For 11 crystals that contain iridium we calculated the c-axis Drude plasma energy, basal-plane product of resistivity and mean free path and density of states near the Fermi level with PBEsol, running the unnamed code, and the results are summarised below.

```
crystal    structure  c-axis Drude plasma energy (eV)  basal-plane product of resistivity and mean free path (×10⁻¹⁶ Ω m²)  DOS within 0.2 eV of the Fermi level (states/eV per atom)
TiAgIrRu        P3m1                              3.2                                                                 6.56                                                      1.313
Al3NiIrRu       P3m1                              4.6                                                                13.10                                                      0.449
AlCuIrRu        P3m1                              4.8                                                                 9.41                                                      0.648
IrMo3          P-6m2                              5.2                                                                 6.20                                                      0.940
CuAgRhIr        P3m1                              5.3                                                                 6.76                                                      0.913
In2Ir         P4/mmm                              5.6                                                                16.56                                                      0.291
Al3NiAgIr       P4mm                              5.8                                                                15.93                                                      0.257
AlIr2W        P4/mmm                              5.8                                                                13.40                                                      0.240
IrW           P4/mmm                              6.8                                                                 7.33                                                      0.434
IrRu5          P-6m2                              8.0                                                                 5.06                                                      0.807
PtIr            R-3m                              9.0                                                                 4.37                                                      1.313
```

The 4 crystals that contain aluminium have a mean density of states near the Fermi level of 0.399 states/eV per atom, against 0.859 states/eV per atom for the rest. Crystals with a higher density of states near the Fermi level tend to have a smaller basal-plane product of resistivity and mean free path. One exception is TiAgIrRu, whose density of states near the Fermi level of 1.313 states/eV per atom is higher than the 0.807 states/eV per atom of IrRu5, whilst its basal-plane product of resistivity and mean free path, 6.56 ×10⁻¹⁶ Ω m², is larger than 5.06 ×10⁻¹⁶ Ω m².